# Volume per atom, Debye temperature and maximum zone-centre phonon frequency without LO shift for a set of crystals that contain tellurium

The table below lists the calculated volume per atom, Debye temperature and maximum zone-centre phonon frequency without LO shift of 13 crystals that contain tellurium. All values were obtained with SevenNet-0 in SevenNet.

```
crystal,structure,volume per atom (Å³),elastic Debye temperature (K),"max. phonon at Γ, no LO shift (cm⁻¹)"
CuSbTe2,P-4m2,33.1,90.26,158.9
BeCu3Te4,P-43m,24.7,87.16,348.7
MgHgTeSe,P3m1,32.4,140.66,261.7
Zn4Te2SeS,Pm,25.7,186.47,235.3
Hg4TeSe3,P3m1,32.4,105.57,154.8
CuAsTe2,R-3m,23.4,207.70,148.4
Zr2TeC,P6_3/mmc,18.5,379.33,371.4
NaCrTe2,R-3m,26.6,197.70,206.6
Mg2ZnCd2Te5,R3m,34.2,160.50,253.3
Mg4Te2SeS,C2/m,23.1,287.61,252.8
Mg3CdTe2S2,Cmm2,28.8,211.68,285.4
Zn4TeSe2S,P3m1,24.2,228.55,258.8
Cd2SnTe2Se,Imm2,28.3,172.13,109.8
```

The Debye temperature and the volume per atom tend to move in opposite directions: a higher Debye temperature usually comes with a smaller volume per atom. Not every pair follows the rule. For Mg2ZnCd2Te5 the Debye temperature is 160.50 K and for BeCu3Te4 it is 87.16 K, yet the volume per atom of Mg2ZnCd2Te5 (34.2 Å³) is larger than that of BeCu3Te4 (24.7 Å³).

The 3 crystals that contain copper have a mean Debye temperature of 128.37 K, the others one of 207.02 K. Among these crystals, Zr2TeC has the highest Debye temperature (379.33 K), while BeCu3Te4 has the lowest (87.16 K).